Here we compare 11 elemental crystals. For each one the table gives the Debye temperature, estimated Vickers hardness and maximum zone-centre phonon frequency without LO shift. The values come from PET-OMAD-S calculations in UPET.

```
crystal  structure  elastic Debye temperature (K)  estimated Vickers hardness (GPa)  max. phonon at Γ, no LO shift (cm⁻¹)
C         P6_3/mmc                        2152.47                             74.19                                1280.9
C          diamond                        2107.61                             71.13                                1271.8
Si         diamond                         568.74                              7.66                                 505.9
Si            Cmcm                         532.60                              6.55                                 519.7
Si             R-3                         505.45                              6.28                                 488.0
Si            Ia-3                         490.90                              5.86                                 464.1
Ge         diamond                         317.87                              5.95                                 283.6
Ge        P4_32_12                         294.17                              5.31                                 273.6
Ge            Ia-3                         275.31                              4.55                                 249.9
Sn         diamond                         184.03                              2.79                                 183.3
Sn            Cmcm                         160.97                              2.07                                 192.2
```

The table shows a trend. The maximum zone-centre phonon frequency without LO shift is usually higher in crystals whose Debye temperature is higher. An exception is Si (diamond) against Si (Cmcm). Its Debye temperature is higher (568.74 K against 532.60 K), yet its maximum zone-centre phonon frequency without LO shift is lower (505.9 cm⁻¹ against 519.7 cm⁻¹). C (P6_3/mmc) has the highest maximum zone-centre phonon frequency without LO shift in the table, at 1280.9 cm⁻¹. Sn (diamond) has the lowest, at 183.3 cm⁻¹.